## Estimated Vickers hardness and Grüneisen parameter across a set of crystals of space group R3m

None of the values in this table are measured. The estimated Vickers hardness and Grüneisen parameter of these 16 crystals of space group R3m come from PBEsol calculations carried out in VASP.

```
crystal    estimated Vickers hardness (GPa)  Grüneisen parameter at 300 K
AlBP2                                 10.83                          0.65
GaInN2                                10.60                          0.88
Si7Ge                                  9.16                          0.49
Si3Ge                                  9.02                          0.56
Al2AsP                                 6.42                          0.54
Al3GaAs3P                              6.34                          0.60
GaInP2                                 6.04                          0.71
AlInP2                                 5.74                          0.57
Al4SbP3                                5.64                          0.08
GaInAsP                                5.51                          0.73
GaInAs2                                4.86                          0.74
AlInAs2                                4.84                          0.62
AlGa3Sb4                               4.63                          0.70
GaIn3As3P                              4.45                          0.65
In4SbAs2P                              3.66                          0.63
In2SbAs                                3.38                          0.66
```

If we sort the table by Grüneisen parameter, GaInN2 comes out on top with 0.88 and Al4SbP3 at the bottom with 0.08. Knowing the estimated Vickers hardness of a crystal here tells you little about its Grüneisen parameter. Consider GaInN2 0.88, GaInP2 0.71, GaInAs2 0.74. One element moves down its group each time, yet the Grüneisen parameter does not change in one direction only. If we split the table, the 7 crystals that contain gallium average 0.72 in Grüneisen parameter, and the rest average 0.53. AlInP2 and Al4SbP3 have nearly the same estimated Vickers hardness, 5.74 GPa and 5.64 GPa, but clearly different Grüneisen parameters: 0.57 and 0.08.